# Computed electron affinity, surface energy and band gap of films with (110) faces

The table lists 6 films with (110) faces with their electron affinity, surface energy and band gap. All values were calculated with PBE in GPAW with local orbitals.

| crystal | crystal structure | film | electron affinity (eV) | surface energy (J/m²) | band gap (eV) |
|---|---|---|---|---|---|
| Mg2Pb(110) | antifluorite | 4.9 Å | 3.376 | 0.47 | 0.23 |
| K2BrCl(110) | P4/mmm | 6.6 Å | 1.603 | 0.16 | 4.48 |
| MgTe(110) | zinc blende | 9.2 Å | 3.384 | 0.36 | 2.51 |
| NaCl(110) | rock salt | 8.0 Å | 2.131 | 0.36 | 4.22 |
| ScPO4(110) | I4_1/amd | 4.7 Å | 3.837 | 0.76 | 3.86 |
| SiO2(110) | I-4 | 12.5 Å | 3.646 | 1.56 | 4.19 |

The electron affinity reaches its maximum for ScPO4(110) and its minimum for K2BrCl(110). The two values are 3.837 eV and 1.603 eV. A trend is visible. Crystals with a larger electron affinity mostly show a higher surface energy. Compare MgTe(110) and Mg2Pb(110). The electron affinity of MgTe(110) is larger, at 3.384 eV against 3.376 eV. Yet its surface energy is lower: 0.36 J/m² against 0.47 J/m².